# Calculated work function and density of states near the Fermi level of films that contain strontium

We calculated the work function and density of states near the Fermi level of 6 films that contain strontium. The calculations used PBE and were run in Quantum ESPRESSO 7.5. The crystal structures were relaxed beforehand with another method, PBEsol.

```
crystal	crystal structure	film	work function (eV)	DOS within 0.2 eV of the Fermi level (states/eV per atom)
BaSrLa2(11-20)	–	8 Å, Ba at the surface	2.416	1.880
Sr2VO4(001)	I4/mmm	18.8 Å	1.799	0.343
SrLa(11-20)	WC type	5.8 Å	2.598	1.105
SrPd2Ge2(100)	I4/mmm	8.7 Å	3.804	0.573
SrCaLa2(11-20)	–	8 Å, Ca at the surface	2.823	1.874
Sr2AuC(001)	Cmcm	12.5 Å	2.901	0.880
```

The data give no clear trend between the work function and the density of states near the Fermi level.